Computed band gap, ionisation energy and electron affinity for a set of films with (010) faces

For 10 films with (010) faces, the table reports band gap, ionisation energy and electron affinity as obtained from calculations with HSE06. These calculations were carried out in VASP 6.6.1. The geometries used here come from an earlier relaxation with r2SCAN.

```
crystal             crystal structure    film  band gap (eV)  ionisation energy (eV)  electron affinity (eV)
Sc4InN5(010)                     Immm   4.5 Å          2.173                    4.37                     2.2
Sc3AlInN5(010)                   Imm2   6.7 Å          2.071                    4.52                     2.5
ScTaO4(010)                       P-1   5.1 Å          3.587                    4.79                     1.2
GaIn3Sb2As2(010)                   Cm  11.0 Å          1.095                    5.07                     4.0
Al2GaInSb4(010)                    Cm   6.6 Å          0.636                    5.17                     4.5
Al5SbAs2P2(010)                  Imm2   4.0 Å          2.070                    5.39                     3.3
Al3GaIn2As3P3(010)                 Cm  18.2 Å          1.803                    5.66                     3.9
OsP2(010)                        Pnnm   8.8 Å          0.700                    5.67                     5.0
MgSc2GeO6(010)                 P2_1/c   8.0 Å          4.529                    7.34                     2.8
TiO2(010)                        Pbca  13.8 Å          3.839                    8.79                     4.9
```

The ionisation energy ranges from 4.37 eV for Sc4InN5(010) to 8.79 eV for TiO2(010). Where the electron affinity is larger, the ionisation energy is usually higher as well. A counterexample is found in Al2GaInSb4(010) and MgSc2GeO6(010). With 4.5 eV against 2.8 eV, Al2GaInSb4(010) has the larger electron affinity. With 5.17 eV against 7.34 eV, its ionisation energy is still lower than that of MgSc2GeO6(010). The 3 crystals that contain oxygen have a mean ionisation energy of 6.97 eV. The remaining crystals average 5.12 eV.